Table of energy above the bulk and density of states near the Fermi level for sheets that contain tellurium

Below you find the energy above the bulk and density of states near the Fermi level for 11 sheets that contain tellurium. The numbers are calculated values. We used PBE+D3(BJ) in GPAW 26.7.0.

```
crystal               form  energy above the bulk (J/m²)  DOS within 0.2 eV of the Fermi level (states/eV per atom)
Al2In2Te3Se3  single layer                          0.33                                                       0.08
Sn2TeSeS2     single layer                          0.36                                                       0.20
SnTeSe            2 layers                          0.44                                                       0.31
GaCuTeS       single layer                          0.45                                                       0.43
ZrPtTeSe3         2 layers                          0.46                                                       0.25
HfVTe2Se2     single layer                          0.53                                                       0.49
Ni3P3TeCl3        2 layers                          0.53                                                       0.61
BaZrTe6           2 layers                          0.56                                                       0.39
ReMo3Te3S5        2 layers                          0.63                                                       0.37
TaTeSe            2 layers                          0.64                                                       0.89
TiPd2Te4Se2       2 layers                          0.79                                                       0.54
```

The energy above the bulk spans a range from 0.33 J/m² for Al2In2Te3Se3 to 0.79 J/m² for TiPd2Te4Se2. Crystals with a higher energy above the bulk tend to have a higher density of states near the Fermi level as well. Take ReMo3Te3S5 and HfVTe2Se2. The energy above the bulk of ReMo3Te3S5 is higher, 0.63 J/m² against 0.53 J/m². But its density of states near the Fermi level is lower, 0.37 states/eV per atom against 0.49 states/eV per atom.